The table below lists the band gap and surface energy of 10 films with (001) faces that contain chlorine, calculated with r2SCAN in GPAW 26.7.0.

<table>
<tr><th>crystal</th><th>crystal structure</th><th>film</th><th>band gap (eV)</th><th>surface energy (J/m²)</th></tr>
<tr><td>CdCl2(001)</td><td>Pnnm</td><td>9.7 Å</td><td>3.067</td><td>0.395</td></tr>
<tr><td>CaCl2(001)</td><td>Pnnm</td><td>4.1 Å</td><td>6.309</td><td>0.316</td></tr>
<tr><td>BaCl2(001)</td><td>Pnma</td><td>9.4 Å</td><td>5.960</td><td>0.296</td></tr>
<tr><td>AgCl(001)</td><td>rock salt</td><td>13.6 Å</td><td>1.501</td><td>0.225</td></tr>
<tr><td>NaCl(001)</td><td>rock salt</td><td>14.0 Å</td><td>5.922</td><td>0.196</td></tr>
<tr><td>CsAgCl2(001)</td><td>Cmcm</td><td>11.1 Å</td><td>3.281</td><td>0.171</td></tr>
<tr><td>Rb2CuBr2Cl2(001)</td><td>Cmce</td><td>7.1 Å</td><td>1.045</td><td>0.154</td></tr>
<tr><td>InCl(001)</td><td>Cmcm</td><td>13.4 Å</td><td>1.956</td><td>0.137</td></tr>
<tr><td>RbCl(001)</td><td>rock salt</td><td>10.0 Å</td><td>5.489</td><td>0.128</td></tr>
<tr><td>CsClO4(001)</td><td>F-43m</td><td>16.2 Å</td><td>6.309</td><td>0.068</td></tr>
</table>

In this table, the surface energy and the band gap showed no clear relation to each other.